Computed densities of states near the Fermi level for crystals that contain silicon

We calculated the densities of states near the Fermi level of 11 crystals that contain silicon. The method was AM05. The calculations ran in Elk. The structures used here come from an earlier relaxation with r2SCAN. Note the difference between the columns. The mean atomic mass follows from the formula, not from the calculations.

| crystal | structure | mean atomic mass (u) | DOS within 0.2 eV of the Fermi level (states/eV per atom) |
|---|---|---|---|
| Ca6SiGeN2 | Fm-3m | 36.9 | 0.81 |
| IrRuSi2 | P4/mmm | 87.4 | 0.64 |
| VMoSi2Ge2 | F222 | 58.1 | 0.56 |
| InSiPb | P6_3/mmc | 116.7 | 0.54 |
| Ca6SiBiN2 | Fm-3m | 50.6 | 0.52 |
| HgPtSi | half-Heusler | 141.3 | 0.48 |
| CoRuSi2 | P4/mmm | 54.0 | 0.45 |
| CdPtSi | half-Heusler | 111.9 | 0.42 |
| ZnPtSi | half-Heusler | 96.2 | 0.39 |
| IrSi2 | fluorite | 82.8 | 0.35 |
| MoSi2 | I4/mmm | 50.7 | 0.09 |

The highest density of states near the Fermi level in the table belongs to Ca6SiGeN2, at 0.81 states/eV per atom. The lowest belongs to MoSi2, at 0.09 states/eV per atom. Compare the mean atomic mass with the density of states near the Fermi level. No clear pattern appears. Ca6SiBiN2 (50.6 u) and MoSi2 (50.7 u) are close in mean atomic mass. In density of states near the Fermi level they are far apart, at 0.52 states/eV per atom and 0.09 states/eV per atom. The density of states near the Fermi level rises steadily in the series ZnPtSi 0.39 states/eV per atom, CdPtSi 0.42 states/eV per atom, HgPtSi 0.48 states/eV per atom. Here one element is replaced by heavier members of its group.